Table of distance to the site's neighbours and change in volume per atom for chlorine-doped crystals

For 12 chlorine-doped crystals, the distance to the site's neighbours and change in volume per atom listed here were obtained from calculations with PBE, carried out in VASP 6.6.1.

<table>
<tr><th>crystal</th><th>crystal structure</th><th>defect</th><th>mean distance to neighbours (Å)</th><th>change in volume (%)</th></tr>
<tr><td>Sn2TeSe</td><td>R-3m</td><td>Cl-doped, cell of 28 atoms</td><td>3.2079</td><td>2.2</td></tr>
<tr><td>Mg2SnPb3S6</td><td>P3m1</td><td>Cl-doped, cell of 36 atoms</td><td>3.1111</td><td>0.5</td></tr>
<tr><td>Mg4Se3S</td><td>Pm-3m</td><td>Cl-doped, cell of 32 atoms</td><td>2.9072</td><td>1.8</td></tr>
<tr><td>Ca3PbF8</td><td>Pm-3m</td><td>Cl-doped, cell of 24 atoms</td><td>2.8468</td><td>5.7</td></tr>
<tr><td>CrCuS2</td><td>R3m</td><td>Cl-doped, cell of 28 atoms</td><td>2.8189</td><td>1.4</td></tr>
<tr><td>Li5CuSO2</td><td>P4/mmm</td><td>Cl-doped, cell of 36 atoms</td><td>2.7706</td><td>0.2</td></tr>
<tr><td>Zn3CdTeSe3</td><td>Pmm2</td><td>Cl-doped, cell of 32 atoms</td><td>2.7634</td><td>1.6</td></tr>
<tr><td>ZnCdO2</td><td>R3m</td><td>Cl-doped, cell of 28 atoms</td><td>2.5548</td><td>3.8</td></tr>
<tr><td>Ba2TiSnO6</td><td>P4mm</td><td>Cl-doped, cell of 40 atoms</td><td>2.4808</td><td>6.3</td></tr>
<tr><td>Mg2Zn3O5</td><td>C2/m</td><td>Cl-doped, cell of 30 atoms</td><td>2.4421</td><td>6.6</td></tr>
<tr><td>GeO2</td><td>P4_2/mnm</td><td>Cl-doped, cell of 24 atoms</td><td>2.3143</td><td>8.9</td></tr>
<tr><td>Cu2PHO5</td><td>Pnnm</td><td>Cl-doped, cell of 36 atoms</td><td>2.0830</td><td>12.3</td></tr>
</table>

In general, a larger change in volume per atom is accompanied by a smaller distance to the site's neighbours, though the relation is not strict. Compare Cl-doped Sn2TeSe and Cl-doped Li5CuSO2: the change in volume per atom is larger for Cl-doped Sn2TeSe (2.2 % against 0.2 %), whereas the distance to the site's neighbours of Cl-doped Sn2TeSe is larger (3.2079 Å against 2.7706 Å). This does not follow the tendency. Another departure concerns Cl-doped Ca3PbF8 and Cl-doped Zn3CdTeSe3. Although Cl-doped Ca3PbF8 possesses the larger change in volume per atom of the two, 5.7 % as opposed to 1.6 %, its distance to the site's neighbours of 2.8468 Å is larger than that of Cl-doped Zn3CdTeSe3, which is 2.7634 Å. The values of change in volume per atom lie between 0.2 %, found for Cl-doped Li5CuSO2, and 12.3 %, found for Cl-doped Cu2PHO5. Averaged over the 4 crystals that contain sulfur, the change in volume per atom amounts to 1.0 %. For the others, the average is 5.9 %.